Shear modulus, formation energy and effective hole mass of crystals of space group C2/m

This table gives shear modulus, formation energy and effective hole mass for 11 crystals of space group C2/m. They were computed in GPAW 26.7.0 at the PBEsol level. The column of mean atomic mass is derived from the formula alone and involves no calculation.

| crystal | mean atomic mass (u) | shear modulus (GPa) | formation energy (eV/atom) | hole mass (mₑ) |
|---|---|---|---|---|
| Cs3I2Br | 122 | 8 | -1.78 | 1.07 |
| SrCa3O4 | 34 | 73 | -2.94 | 0.83 |
| KY2AgO4 | 49 | 30 | -2.50 | 1.81 |
| Na2LiY3S6 | 43 | 32 | -1.91 | 0.67 |
| Rb2CaHfSe4 | 88 | 24 | -1.49 | 0.41 |
| SrCaCd4P4 | 70 | 37 | -0.60 | 0.16 |
| NaLiY2Se4 | 65 | 28 | -1.72 | 0.42 |
| SrCaMg4Sb4 | 71 | 27 | -0.74 | 0.22 |
| K4AgAuAs2 | 76 | 12 | -0.43 | 1.60 |
| RbK5I6 | 87 | 6 | -1.64 | 0.99 |
| Li2LuBiS4 | 66 | 31 | -1.33 | 0.81 |

The shear modulus is highest for SrCa3O4 (73 GPa) and lowest for RbK5I6 (6 GPa). Across the table, the shear modulus tends to be lower in crystals whose mean atomic mass is higher.

The tendency does not hold for SrCaCd4P4 and KY2AgO4. Although the mean atomic mass of SrCaCd4P4, 70 u, is higher than that of KY2AgO4, 49 u, its shear modulus of 37 GPa is higher than the 30 GPa of KY2AgO4. Splitting the table gives a mean shear modulus of 46 GPa for the 3 crystals that contain strontium and 21 GPa for all others.